Please find below the bulk modulus, volume per atom, effective electron mass and shear modulus of 9 crystals that contain bromine, which I calculated with PBE+D3 in CP2K.

```
crystal      structure  bulk modulus (GPa)  volume per atom (Å³)  electron mass (mₑ)  shear modulus (GPa)
CsRbCaZnBr6      F-43m                28.7                  33.4               0.306                   14
LiAgBrCl        P4/mmm                38.5                  21.3               0.279                   14
Cs2AgSbBr6       Fm-3m                26.5                  36.3               0.265                   12
ZnSnBr6             R3                18.3                  29.9               0.552                   10
K2IBr           P4/mmm                14.3                  37.1               0.319                    6
CsRb3Br2Cl2     I4/mmm                11.7                  43.2               0.413                    6
SnPbBr6             R3                13.5                  34.7               1.346                    6
Cs3RbBr2Cl2     I4/mmm                10.6                  47.1               0.413                    5
CdHgBr4          P-4m2                15.3                  33.7               0.289                    4
```

There is a general tendency for the volume per atom to be smaller where the bulk modulus is higher. This does not hold for Cs2AgSbBr6 and CdHgBr4. The bulk modulus of Cs2AgSbBr6 is higher, at 26.5 GPa against 15.3 GPa, but its volume per atom is larger, at 36.3 Å³ against 33.7 Å³. Of the crystals in the table, 3 contain rubidium. Their mean volume per atom is 41.2 Å³, while that of the others is 32.2 Å³.